I've put the densities of states near the Fermi level of 10 crystals that contain titanium into the table below. The figures come from PBEsol+SOC calculations run in FLEUR. For the geometries, I used structures that had been relaxed with PBEsol beforehand. I worked out the mean atomic mass from each formula, so it isn't a product of the calculations.

```
crystal,mean atomic mass (u),DOS within 0.2 eV of the Fermi level (states/eV per atom)
TiB2 (P6/mmm),23.2,0.125
TiVGe2 (P4/mmm),61.0,0.843
TiW2 (I4/mmm),138.5,0.871
TiMo2 (I4/mmm),79.9,0.774
TiVSi2 (P4/mmm),38.7,0.750
Ti3Hg (Pm-3n),86.0,0.829
TiVC2 (P4/mmm),30.7,0.407
Ti3Sb (Pm-3n),66.3,1.632
TiN (rock salt),30.9,0.402
TiVB2 (P4/mmm),30.1,0.379
```

Broadly, the higher the density of states near the Fermi level, the higher the mean atomic mass, though the rule is not strict. The trend breaks down for TiVGe2 and TiMo2. Although TiVGe2 has the higher density of states near the Fermi level of the two (0.843 states/eV per atom and 0.774 states/eV per atom), its mean atomic mass is lower than that of TiMo2 (61.0 u and 79.9 u). The density of states near the Fermi level ranges from 0.125 states/eV per atom for TiB2 up to 1.632 states/eV per atom for Ti3Sb.